# A computational survey of minimum direct gaps in crystals that contain oxygen

We report the minimum direct gaps of 7 crystals that contain oxygen, calculated at the mBJ level with VASP 6.6.1. All structures had been optimised with PBEsol before the present calculations. The column for mean atomic mass is taken from the formula and is not a result of the calculations.

| crystal | structure | minimum direct gap (eV) | mean atomic mass (u) |
|---|---|---|---|
| CsAgO | I4/mmm | 2.592 | 86 |
| Sr2ScTaO6 | Amm2 | 2.830 | 50 |
| Sr2ZrSnO6 | P4/m | 5.024 | 48 |
| ScAl2BiO6 | I-42m | 3.600 | 40 |
| Ga2O3 | Cmcm | 3.615 | 37 |
| Mg2ScGa3O8 | R-3m | 5.466 | 31 |
| AlNO4 | I-4 | 8.743 | 17 |

Across the table, the minimum direct gap spans from 2.592 eV in CsAgO up to 8.743 eV in AlNO4. On the whole, the data show an inverse tendency, with a smaller minimum direct gap mostly found alongside a higher mean atomic mass. Sr2ZrSnO6 and ScAl2BiO6 run counter to this tendency. The mean atomic mass of Sr2ZrSnO6 (48 u) exceeds that of ScAl2BiO6 (40 u), whereas the minimum direct gap of Sr2ZrSnO6 (5.024 eV) is larger than that of ScAl2BiO6 (3.600 eV).